Calculated densities of states near the Fermi level for crystals of four elements

This table covers 7 crystals of four elements. It shows densities of states near the Fermi level. These were computed with MS2, using VASP. Before these calculations, the structures had been relaxed with rev-vdW-DF2. The mean atomic mass is not a calculated result. It follows from the formula.

```
crystal,DOS within 0.2 eV of the Fermi level (states/eV per atom),mean atomic mass (u)
ScInAsI (P-6m2),0.405,90.4
ReSnSe2S2 (P2/m),0.573,87.8
ReSnSe2S2 (P3m1),0.384,87.8
WSnSe2S2 (P2/m),0.388,87.4
MoSnSe2S2 (P2/m),0.544,72.8
Si4Ge4PbC (R3m),0.231,62.2
HfSi4Ge4C (R3m),0.428,59.3
```

- In this table, density of states near the Fermi level and mean atomic mass show no clear relation.
- The mean density of states near the Fermi level is 0.472 states/eV per atom for the 4 crystals that contain sulfur, and 0.355 states/eV per atom for the others.
- ReSnSe2S2 (P2/m) has the highest density of states near the Fermi level, at 0.573 states/eV per atom. Si4Ge4PbC has the lowest, at 0.231 states/eV per atom.